# The volume per atom and effective electron mass of crystals that contain germanium

In the table below are the volume per atom and effective electron mass of 6 crystals that contain germanium. These values were not taken from elsewhere but calculated by us with PBEsol+D3(BJ) in SIESTA 5.4.2.

```
crystal      structure  volume per atom (Å³)  electron mass (mₑ)
MgZnGe2As4         I-4                23.201               0.038
SiGe2PbN4O2         P1                13.940               0.444
In2SiGeO7           Cm                12.279               0.293
MgGeO3            C2/c                10.856               0.338
SiGeSn2O8         Pmmm                10.625               0.194
Si2GeSnO8           Pm                 9.314               0.325
```

The largest effective electron mass in the table belongs to SiGe2PbN4O2 (0.444 mₑ), and the smallest to MgZnGe2As4 (0.038 mₑ). No consistent trend links the volume per atom to the effective electron mass across these crystals.